## Calculated band gaps for crystals that contain tin

The table below lists the band gaps of 10 crystals that contain tin, calculated with r2SCAN in GPAW. Before these calculations, each structure was relaxed with PBEsol. The column of mean atomic masses is derived from the formulas and is independent of the calculations.

```
crystal	mean atomic mass (u)	band gap (eV)
K2SnF6 (P-3)	34.5	6.3
CuAuSn (I4/mmm)	126.4	0.0
Cu3Ag3Sn2 (Pmm2)	94.0	0.0
Hf2GeSnO8 (C2/m)	56.4	2.3
TiGe2SnO6 (P4mm)	40.8	1.5
Cd2GeSnP4 (Aem2)	67.5	0.4
SiGe3Sn2 (Imm2)	80.6	0.0
TaSiSnC (Pmm2)	84.9	0.0
CsKSnCl6 (F-43m)	55.9	3.1
SnF2 (rutile)	52.2	2.7
```

Crystals with a higher mean atomic mass tend to have a smaller band gap, though the trend is not strict. Compare CsKSnCl6 with TiGe2SnO6. The former has the higher mean atomic mass, 55.9 u against 40.8 u, but its band gap is larger, 3.1 eV against 1.5 eV.